# Films with (11-20) faces: calculated maximum atomic spin moment, mean nearest-neighbour distance, work function and surface energy

Listed below are 8 films with (11-20) faces, each with its maximum atomic spin moment, mean nearest-neighbour distance, work function and surface energy as calculated with PBE in VASP.

| crystal | crystal structure | film | max. spin moment of an atom (μB) | mean nearest-neighbour distance (Å) | work function (eV) | surface energy (J/m²) |
|---|---|---|---|---|---|---|
| Ni(11-20) | hcp | 3.7 Å | 0.80 | 2.339 | 4.444 | 2.173 |
| AlCo(11-20) | R-3m | 5.4 Å | 1.10 | 2.412 | 4.140 | 1.808 |
| CoAg(11-20) | WC type | 9.5 Å | 1.86 | 2.491 | 4.224 | 0.843 |
| CoRh(11-20) | WC type | 6.6 Å | 2.06 | 2.479 | 4.416 | 2.288 |
| CoPd(11-20) | R-3m | 4.0 Å | 2.06 | 2.476 | 4.622 | 1.754 |
| FeNi(11-20) | WC type | 7.5 Å | 2.95 | 2.444 | 4.201 | 2.183 |
| Mn2BiSb(11-20) | P-6m2 | 6.3 Å | 3.71 | 2.761 | 4.225 | 0.844 |
| EuGe2(11-20) | P6/mmm | 6.6 Å | 6.58 | 2.778 | 3.791 | 0.558 |

Across the table, the maximum atomic spin moment is largest for EuGe2(11-20) (6.58 μB) and smallest for Ni(11-20) (0.80 μB). Crystals with a larger maximum atomic spin moment mostly have a larger mean nearest-neighbour distance as well.

An exception appears with FeNi(11-20) and CoAg(11-20). Although FeNi(11-20) has the larger maximum atomic spin moment (2.95 μB against 1.86 μB), its mean nearest-neighbour distance of 2.444 Å is smaller than the 2.491 Å of CoAg(11-20). Splitting the table, the 4 crystals that contain cobalt average 1.77 μB in maximum atomic spin moment, and the rest 3.51 μB.